**Computed elastic constant C44, Debye temperature and Young's modulus for crystals of space group P4/mmm**

We calculate the elastic constant C44, Debye temperature and Young's modulus of 13 crystals of space group P4/mmm with PET-OMAD-S, using UPET, and collect the values in the table below.

<table>
<tr><th>crystal</th><th>C44 (GPa)</th><th>elastic Debye temperature (K)</th><th>Young's modulus (GPa)</th></tr>
<tr><td>MgPd</td><td>65.4</td><td>310.5</td><td>100.1</td></tr>
<tr><td>Ta3Al5</td><td>90.5</td><td>382.5</td><td>189.1</td></tr>
<tr><td>ZrTiC2</td><td>115.5</td><td>724.5</td><td>357.8</td></tr>
<tr><td>CaMg2SbN</td><td>54.1</td><td>470.0</td><td>137.3</td></tr>
<tr><td>ZrMoN2</td><td>83.0</td><td>589.4</td><td>332.0</td></tr>
<tr><td>CsBi</td><td>18.9</td><td>152.5</td><td>43.1</td></tr>
<tr><td>Li2AlPb</td><td>31.1</td><td>227.9</td><td>47.1</td></tr>
<tr><td>Sc2AlGaN4</td><td>165.3</td><td>859.0</td><td>383.0</td></tr>
<tr><td>CaMg2PN</td><td>55.9</td><td>635.2</td><td>155.2</td></tr>
<tr><td>Zr3Pd5</td><td>47.1</td><td>264.7</td><td>110.9</td></tr>
<tr><td>ZnPd</td><td>84.6</td><td>330.8</td><td>155.7</td></tr>
<tr><td>Hf2SiC</td><td>47.4</td><td>370.3</td><td>212.7</td></tr>
<tr><td>TaAu</td><td>121.8</td><td>267.2</td><td>208.4</td></tr>
</table>

Crystals with a higher Young's modulus mostly have a higher Debye temperature as well. Counter to this tendency, the Debye temperature of Hf2SiC (370.3 K) is lower than that of CaMg2PN (635.2 K), even though the Young's modulus of Hf2SiC is higher (212.7 GPa vs 155.2 GPa). Another exception involves TaAu and CaMg2SbN. The Young's modulus of TaAu is higher than that of CaMg2SbN, at 208.4 GPa versus 137.3 GPa, but its Debye temperature of 267.2 K is lower than the 470.0 K of CaMg2SbN. CaMg2PN and ZnPd have nearly the same Young's modulus (155.2 GPa and 155.7 GPa) but clearly different values of the Debye temperature (635.2 K and 330.8 K). The highest Debye temperature belongs to Sc2AlGaN4 (859.0 K), the lowest to CsBi (152.5 K). The 4 crystals that contain nitrogen have a mean Debye temperature of 638.4 K, the others a mean of 336.8 K.